12 films that contain titanium, each with its work function and surface energy. The numbers come from my PBE calculations in Quantum ESPRESSO.

```
crystal,crystal structure,film,work function (eV),surface energy (J/m²)
TiIrO4(010),Cmmm,6.5 Å,6.0,0.758
Ti3Sn(001),Cmcm,9.5 Å,4.3,1.555
TiNbSi4(110),F222,8.3 Å,4.2,2.350
TiBeB(11-20),P-6m2,6.6 Å,4.2,3.295
TiTaSi2(100),Cmmm,7.1 Å,4.1,1.960
HfTi2N3(10-10),P-3m1,10.7 Å,4.1,2.452
Zr2Ti3N5(100),C2/m,9.0 Å,3.6,2.557
Ti5Nb(010),Cm,8.5 Å,3.4,1.899
TiNbC(11-20),P3m1,7.7 Å,3.3,2.718
Ti4NbN5(100),I4/m,13.5 Å,2.9,1.708
HfTi4N5(001),I4/m,4.3 Å,2.5,1.337
HfTiN2(110),P4/mmm,6.6 Å,2.5,1.304
```

Averaged over the 5 crystals that contain nitrogen, the work function is 3.1 eV. For the others it is 4.2 eV. The surface energy does not track the work function here, as far as I can see.